### Calculated net spin moment per atom and mean nearest-neighbour distance of films that contain cobalt

The values below are net spin moment per atom and mean nearest-neighbour distance of 10 films that contain cobalt, computed with PBE as implemented in VASP 6.6.1.

```
crystal          crystal structure                     film  net moment per atom (μB)  mean nearest-neighbour distance (Å)
FeCoB2(010)                   Amm2                    4.3 Å                       0.5                                 1.93
CoSi(110)                CsCl type                   11.8 Å                       0.2                                 2.35
Hf2FeCoSi2(110)                  –   8 Å, Fe at the surface                       0.2                                 2.40
Fe2CoNi(110)                P4/mmm                    7.2 Å                       2.0                                 2.46
MnCo2Au(110)                  Pmm2                    8.6 Å                       1.8                                 2.46
Co5Ni2(0001)                     –  14 Å, Ni at the surface                       1.3                                 2.46
FeCoNi(001)                   P2/m                    6.1 Å                       1.7                                 2.47
CoIr(11-20)                   R-3m                    8.0 Å                       0.9                                 2.51
Al2CoPt(110)                P4/mmm                    4.2 Å                       0.1                                 2.51
CoAg(10-10)                   R-3m                    6.3 Å                       0.9                                 2.52
```

The data give no sign of a clear connection between net spin moment per atom and mean nearest-neighbour distance. The mean nearest-neighbour distance ranges from 1.93 Å for FeCoB2(010) to 2.52 Å for CoAg(10-10).